### Distance to the site's neighbours and change in volume per atom, computed for point defects in crystals that contain antimony

We calculated distance to the site's neighbours and change in volume per atom for 20 point defects in crystals that contain antimony with PBEsol, using VASP, and put the results in the table below.

| crystal | crystal structure | defect | mean distance to neighbours (Å) | change in volume (%) |
|---|---|---|---|---|
| Al3InSb4 | P-43m | 12.5% Ge | 2.5236 | -2.680 |
| In3SbAs2 | P3m1 | Si-doped, cell of 24 atoms | 2.5708 | -2.306 |
| Ga5InSb5P | Pmm2 | 20% Si | 2.4845 | -1.552 |
| In3SbP2 | P3m1 | S-doped, +2% biaxial strain in the (0001) plane, cell of 24 atoms | 2.6719 | -1.198 |
| GaInSbAs | Pm | 12.5% S | 2.5488 | -1.118 |
| In4Sb3As | Amm2 | 12.5% Cd | 2.7244 | -1.029 |
| AlInSbP | Cm | 11.1% Hg, +2.25% biaxial strain in the (11-20) plane | 2.6467 | -0.811 |
| Al5GaSbAs3P2 | Cm | 6.67% Zn | 2.4826 | -0.588 |
| InSb | zinc blende | Hg-doped, cell of 32 atoms | 2.7803 | -0.416 |
| Al2SbAs | R3m | Ga-doped, cell of 28 atoms | 2.5628 | -0.179 |
| CsRbSb2O6 | Fm-3m | Sr-doped, cell of 40 atoms | 2.7764 | 0.082 |
| SnSbPS6 | R3 | Pb-doped, cell of 36 atoms | 2.8671 | 0.112 |
| Al2In5Sb2As5 | R3m | 16.7% Si | 2.5688 | 0.125 |
| Ca4Sb2Se | P-6m2 | 25% Sn | 3.0668 | 0.151 |
| ZnSnSb2 | I-42d | Ag-doped, cell of 32 atoms | 2.6633 | 0.218 |
| CsHgSb | P6_3/mmc | 25% Sn | 2.7954 | 0.393 |
| GaSb | wurtzite | Ge-doped, cell of 36 atoms | 2.6955 | 0.676 |
| YSb | rock salt | La-doped, cell of 32 atoms | 3.1291 | 1.101 |
| In5SbAs4 | Cm | 10% Pb | 2.7871 | 2.224 |
| Cs3Sb2Cl9 | P321 | Te-doped, cell of 28 atoms | 2.8618 | 3.062 |

Roughly speaking, crystals with a larger distance to the site's neighbours tend to have a larger change in volume per atom too. It doesn't hold for Si-doped In3SbAs2 compared with Al5GaSbAs3P2 with 6.67% Zn. Its distance to the site's neighbours is larger (2.5708 Å against 2.4826 Å), yet its change in volume per atom, at -2.306 %, is smaller than that of Al5GaSbAs3P2 with 6.67% Zn, at -0.588 %.

The distance to the site's neighbours of Si-doped In3SbAs2 is 2.5708 Å, that of Al2In5Sb2As5 with 16.7% Si is 2.5688 Å, so hardly any difference. Their change in volume per atom, though, is -2.306 % versus 0.125 %. If you split off the 5 crystals that contain aluminium, their average distance to the site's neighbours is 2.5569 Å, compared with 2.7615 Å for the others.